# Calculated volume per atom and density of states near the Fermi level across crystals that contain hafnium

We run VASP with r2SCAN on 10 crystals that contain hafnium and report their calculated volume per atom and density of states near the Fermi level in the table.

```
crystal       structure  volume per atom (Å³)  DOS within 0.2 eV of the Fermi level (states/eV per atom)
HfCd2       cubic Laves                 20.69                                                      1.116
Hf3Pd5           P4/mmm                 17.10                                                      0.467
HfPtSi2          Pmn2_1                 15.37                                                      0.256
HfTi2V2Si3         Pmmm                 14.77                                                      0.691
HfTiC              Cmmm                 14.68                                                      0.535
HfTi3Al2C2         P3m1                 14.56                                                      0.330
HfNiSi2          Pmn2_1                 13.89                                                      0.255
Sr2HfNbO6          I4/m                 13.36                                                      0.255
HfNb2MoC4          C2/m                 11.28                                                      0.410
HfTaNb2N4          P3m1                 11.05                                                      0.249
```

A higher density of states near the Fermi level tends to go with a larger volume per atom in this set. One exception involves HfTi2V2Si3 and Hf3Pd5. The density of states near the Fermi level of HfTi2V2Si3 is higher (0.691 states/eV per atom against 0.467 states/eV per atom), but its volume per atom is smaller (14.77 Å³ against 17.10 Å³).

The 3 crystals that contain niobium have a mean volume per atom of 11.90 Å³, the others one of 15.87 Å³. HfCd2 shows the largest volume per atom in the table (20.69 Å³), while HfTaNb2N4 shows the smallest (11.05 Å³). These results leave open whether all of the crystals can be made. Several exist only on paper.